# Crystals that contain gold and their elastic constant C11, Young's modulus, bulk modulus and Poisson's ratio

Below you'll find the elastic constant C11, Young's modulus, bulk modulus and Poisson's ratio of 10 crystals that contain gold. Everything was calculated in MACE 0.3.16 at the MACE-MPA-0 level.

| crystal | structure | C11 (GPa) | Young's modulus (GPa) | bulk modulus (GPa) | Poisson's ratio |
|---|---|---|---|---|---|
| Mg2AuAs | Heusler | 84.04 | 26 | 68 | 0.436 |
| InAuPdSn | P3m1 | 89.93 | 52 | 78 | 0.388 |
| InAuSn | I4/mmm | 63.15 | 17 | 55 | 0.448 |
| LaAl7Au3 | R-3c | 162.24 | 137 | 109 | 0.290 |
| InAuS2 | R-3m | 69.42 | 46 | 63 | 0.378 |
| AuAsO2 | R-3m | 112.88 | 73 | 89 | 0.364 |
| NiAuSn | I4/mmm | 122.84 | 56 | 92 | 0.399 |
| Zn2AgAu | Heusler | 107.51 | 53 | 103 | 0.414 |
| YAlAu | half-Heusler | 96.62 | 56 | 64 | 0.353 |
| Ni2AuSn | Heusler | 167.32 | 81 | 157 | 0.414 |

Roughly speaking, crystals with a higher elastic constant C11 tend to have a higher Young's modulus too. One exception is Mg2AuAs against InAuS2: Mg2AuAs has the higher elastic constant C11 (84.04 GPa versus 69.42 GPa), but its Young's modulus is lower, 26 GPa versus 46 GPa.